## Crystals that contain iron: degree of spin polarisation near the Fermi level and elastic constant C12

Using GPAW 26.7.0 with PBEsol, we calculated the degree of spin polarisation near the Fermi level and elastic constant C12 of 10 crystals that contain iron. The table summarises these values.

```
crystal             degree of spin polarisation (%)  C12 (GPa)
RbZrFeAs2 (I-4m2)                              94.3         37
AlFe2W (Heusler)                               86.8        243
FeCoPt2 (Heusler)                              82.3        277
AlFe2Mo (Heusler)                              81.8        224
FePt (CsCl type)                               81.0        272
Fe2CoRh (Heusler)                              69.2        192
Fe2ReSi (Heusler)                              63.8        281
Fe3Ge (Cu3Au type)                             62.5        187
TaFe2W (Heusler)                               58.8        240
LiFePt2 (P4/mmm)                               53.9        136
```

For this set of crystals, the elastic constant C12 and the degree of spin polarisation near the Fermi level vary without any clear link between them.